# The formation energy, volume per atom and density of crystals of space group I4/mmm

For this report I calculated the formation energy, volume per atom and density of 13 crystals of space group I4/mmm, using PBEsol in VASP, and the results are gathered in the table below. The mean atomic mass was not calculated but simply worked out from each formula.

| crystal | formation energy (eV/atom) | volume per atom (Å³) | density (g/cm³) | mean atomic mass (u) |
|---|---|---|---|---|
| Hf2SnO6 | −2.91 | 10.7 | 9.855 | 64 |
| La2CrO4 | −2.89 | 12.9 | 7.230 | 56 |
| Ba2CaNb4PbO12 | −2.75 | 13.2 | 6.834 | 54 |
| Hf2GeO6 | −2.73 | 10.2 | 9.552 | 58 |
| Hf4NbN5 | −1.84 | 11.2 | 13.042 | 88 |
| Ba8Sb4H2O | −1.18 | 33.5 | 5.304 | 107 |
| Ca4CI4 | −1.08 | 28.4 | 4.421 | 76 |
| Ba2Hg | −0.42 | 42.4 | 6.207 | 158 |
| LaAl4 | −0.34 | 20.8 | 3.948 | 49 |
| ScZn2Ge2 | −0.24 | 17.2 | 6.191 | 64 |
| Hg4Pd5 | −0.15 | 17.0 | 14.485 | 148 |
| Cd4Ni | 0.15 | 21.4 | 7.901 | 102 |
| CdPb2H6 | 0.39 | 12.1 | 8.121 | 59 |

Hg4Pd5 comes out with the highest density in the table, 14.485 g/cm³, whilst LaAl4 has the lowest density, 3.948 g/cm³. The data suggest that the volume per atom tends to decrease as the density increases, even if not every crystal follows this. Ba2Hg and LaAl4 are a case where the tendency fails, since Ba2Hg has the higher density (6.207 g/cm³ compared with 3.948 g/cm³) but a volume per atom that is larger (42.4 Å³ compared with 20.8 Å³). The higher density of Ba2Hg compared with LaAl4, despite its larger volume per atom, is explained by its heavier atoms: the mean atomic mass is 158 u for Ba2Hg and 49 u for LaAl4. Since density is mean atomic mass over volume per atom, the heavier atoms more than make up for the extra space. Likewise, Hg4Pd5 has a higher density than Hf2GeO6 (14.485 g/cm³ and 9.552 g/cm³ respectively), but the volume per atom of Hg4Pd5 is larger, with 17.0 Å³ against 10.2 Å³. The mean atomic mass of Hg4Pd5 is 148 u, whereas that of Hf2GeO6 is 58 u. This is why Hg4Pd5 is denser even though its volume per atom is larger, as density is simply the mean atomic mass divided by the volume per atom. Ba2Hg and ScZn2Ge2 have almost the same density (6.207 g/cm³ and 6.191 g/cm³), but their volume per atom differs clearly, at 42.4 Å³ and 17.2 Å³. If the table is split into the 3 crystals that contain hafnium and the remainder, the mean density is 10.816 g/cm³ for the first group and 7.064 g/cm³ for the second.